Elastic constant C11, density and elastic constant C12 of crystals of space group P-3m1

We calculated the elastic constant C11, density and elastic constant C12 of 14 crystals of space group P-3m1. The method was PBEsol, and the program was the unnamed code. Keep in mind that these calculations do not show whether every crystal can be made. Some exist only on paper.

```
crystal     C11 (GPa)  density (g/cm³)  C12 (GPa)
Hf2TaC2N          546           13.839     139.68
Hf2TaC3           557           13.523     132.71
ZrWN2             489           11.591     229.98
VWC2              568           10.995     150.28
ZnNiPb2            99           10.820      50.77
CuAu2Sn3          117           10.679      82.05
LaGa2N3           224            7.377     127.92
Ba3HfTi2O9        325            7.018     102.08
SiGe5             150            4.863      39.18
Sc2Se3             94            4.488      22.71
BaCa2F6           103            4.010      58.04
Cs5RbI6            16            3.841       5.69
Y3Mg2Al           110            3.786      30.12
Rb4VGaF12          40            3.717      13.52
```

The density is highest for Hf2TaC2N (13.839 g/cm³) and lowest for Rb4VGaF12 (3.717 g/cm³). The table shows a trend. When the density is higher, the elastic constant C12 is mostly higher too. Compare ZnNiPb2 and Ba3HfTi2O9: density 10.820 g/cm³ and 7.018 g/cm³, elastic constant C12 50.77 GPa and 102.08 GPa. Here the crystal with the higher density has the lower elastic constant C12, against the trend. Compare Hf2TaC2N with ZrWN2 as well. Their densities are 13.839 g/cm³ and 11.591 g/cm³, so the density of Hf2TaC2N is higher. Their elastic constants C12 are 139.68 GPa and 229.98 GPa. The elastic constant C12 of Hf2TaC2N is thus lower, which again goes against the trend.